In VASP, with mTASK, the band gaps were calculated for 6 crystals that contain lithium, and the table reports the results. Structures used here come from an earlier relaxation with HSE06. Unlike the other columns, the mean atomic mass comes from the formula rather than from the calculations.

| crystal | structure | mean atomic mass (u) | band gap (eV) |
|---|---|---|---|
| NaLiCO3 | P6_3/mmc | 15 | 7.22 |
| Na3LiC2O6 | P-6m2 | 16 | 7.17 |
| LiScO2 | R-3m | 21 | 6.03 |
| LiO | P4_2/mnm | 11 | 5.65 |
| Li2InBS4 | I-4 | 33 | 4.61 |
| Li9BiSb2 | Immm | 43 | 2.15 |

- Among these crystals, NaLiCO3 has the largest band gap, at 7.22 eV, while Li9BiSb2 has the smallest, at 2.15 eV.
- Crystals with a larger band gap mostly have a lower mean atomic mass.
- Compare Na3LiC2O6 and LiO. Although the band gap of Na3LiC2O6 is larger (7.17 eV against 5.65 eV), its mean atomic mass (16 u) is higher than the 11 u of LiO.